## Results for bismuth-doped crystals that contain tellurium: distance to the site's neighbours and change in volume per atom

The table lists the distance to the site's neighbours and change in volume per atom of 11 bismuth-doped crystals that contain tellurium, calculated with PET-OMat-S+D3(BJ) in UPET 0.3.1.

| crystal | crystal structure | defect | mean distance to neighbours (Å) | change in volume (%) |
|---|---|---|---|---|
| Sb2Te3 | R-3m | Bi-doped, cell of 35 atoms | 3.0516 | -0.844 |
| In4TeSeS2 | R3m | Bi-doped, cell of 32 atoms | 2.9284 | -0.403 |
| Te | P3_121 | Bi-doped, cell of 27 atoms | 3.0304 | -0.281 |
| CsGdCdTe3 | Cmcm | Bi-doped, cell of 36 atoms | 3.0954 | -0.058 |
| Ga2TeSe | P-6m2 | Bi-doped, cell of 32 atoms | 2.7297 | 0.162 |
| In4Te2SeS | P3m1 | Bi-doped, −1% biaxial strain in the (0001) plane, cell of 32 atoms | 2.9061 | 0.191 |
| MoTeSe | P-6m2 | Bi-doped, cell of 24 atoms | 2.8576 | 0.299 |
| WMoTeS3 | P3m1 | Bi-doped, cell of 24 atoms | 2.8910 | 0.324 |
| W4Te2Se3S3 | P3m1 | Bi-doped, cell of 36 atoms | 2.8668 | 0.370 |
| MgTe | R3m | Bi-doped, cell of 42 atoms | 2.7648 | 0.461 |
| Ga3CuAs2Te2 | P-4m2 | Bi-doped, cell of 32 atoms | 2.6782 | 2.122 |

Ranked by change in volume per atom, the crystals largely fall in the reverse order in distance to the site's neighbours, but the match is not exact. Compare Bi-doped WMoTeS3 and Bi-doped Ga2TeSe: the change in volume per atom is 0.324 % for Bi-doped WMoTeS3 and 0.162 % for Bi-doped Ga2TeSe, so Bi-doped WMoTeS3 has the larger change in volume per atom. Its distance to the site's neighbours is nevertheless larger, at 2.8910 Å against 2.7297 Å.

The comparison of Bi-doped CsGdCdTe3 with Bi-doped In4TeSeS2 gives another exception. Although Bi-doped CsGdCdTe3 has a larger change in volume per atom (-0.058 % versus -0.403 %), its distance to the site's neighbours is larger: 3.0954 Å against 2.9284 Å for Bi-doped In4TeSeS2. Across the table, Bi-doped Ga3CuAs2Te2 is at the top end of the change in volume per atom range with 2.122 %, and Bi-doped Sb2Te3 is at the bottom end with -0.844 %.